**Density and volume per atom of crystals of space group P4/mmm**

We calculated density and volume per atom for 17 crystals of space group P4/mmm with HISS, running the unnamed code. The values follow. The mean atomic mass column follows directly from each formula. Calculations of this kind do not establish that all of these crystals can be made. Some exist only on paper.

| crystal | mean atomic mass (u) | density (g/cm³) | volume per atom (Å³) |
|---|---|---|---|
| TiNbAl2 | 48.7 | 4.97 | 16.25 |
| SrCaGe2O6 | 36.9 | 5.85 | 10.48 |
| Nb5Co4W | 88.4 | 10.20 | 14.39 |
| Y3Zn2Au | 99.1 | 7.13 | 23.06 |
| Gd4BiSbC4 | 100.8 | 8.13 | 20.59 |
| AuPdSn4 | 129.7 | 9.10 | 23.66 |
| TiAlCu2 | 50.5 | 6.09 | 13.76 |
| SiGePb6O2 | 137.6 | 9.46 | 24.15 |
| TiAlAg2 | 72.6 | 7.13 | 16.91 |
| Ti3Ru2W | 88.3 | 9.97 | 14.70 |
| Y3Zn2Pd | 84.0 | 6.18 | 22.58 |
| NbAu3 | 171.0 | 16.36 | 17.35 |
| TaVC2 | 64.0 | 10.74 | 9.89 |
| Ga2PN | 46.1 | 5.91 | 12.95 |
| Al6Cu3PtRu2 | 62.5 | 7.80 | 13.31 |
| AlNi2Ge | 54.2 | 7.72 | 11.67 |
| Ca6SiGeO2 | 37.3 | 2.98 | 20.78 |

Of all entries, NbAu3 has the highest density (16.36 g/cm³) and Ca6SiGeO2 the lowest (2.98 g/cm³). As a rule, though not in every case, the crystals with a higher mean atomic mass also have a higher density. An exception is Y3Zn2Au. Its mean atomic mass, 99.1 u, is higher than that of TaVC2, 64.0 u, but its density, 7.13 g/cm³, is lower than the 10.74 g/cm³ of TaVC2. Y3Zn2Au has the heavier atoms but is still the less dense of the two, because they take up more room: 23.06 Å³ per atom against 9.89 Å³ for TaVC2. The 3 crystals that contain gold have a mean density of 10.86 g/cm³, the others one of 7.37 g/cm³.